# Films with (110) faces that contain sulfur, calculated ionisation energy and electron affinity

Calculated ionisation energy and electron affinity for 8 films with (110) faces that contain sulfur. Method PBEsol, program GPAW.

\begin{tabular}{lrrrr}
\hline
crystal & crystal structure & film & ionisation energy (eV) & electron affinity (eV) \\
\hline
PbSnS2(110) & P4/mmm & 11.7 Å & 4.3 & 3.318 \\
RuS2(110) & Pa-3 & 7.9 Å & 4.9 & 4.704 \\
Li2S(110) & antifluorite & 4.0 Å & 5.2 & 1.793 \\
Hg5Te3S2(110) & – & 12 Å, S at the surface & 5.2 & 5.100 \\
Cd3Te2S(110) & – & 14 Å, S at the surface & 5.4 & 4.532 \\
CuInS2(110) & I-42d & 3.9 Å & 5.4 & 4.036 \\
CdS(110) & zinc blende & 10.4 Å & 5.9 & 4.407 \\
ZnS(110) & zinc blende & 15.2 Å & 6.0 & 3.756 \\
\hline
\end{tabular}

Electron affinity and ionisation energy show no consistent trend here.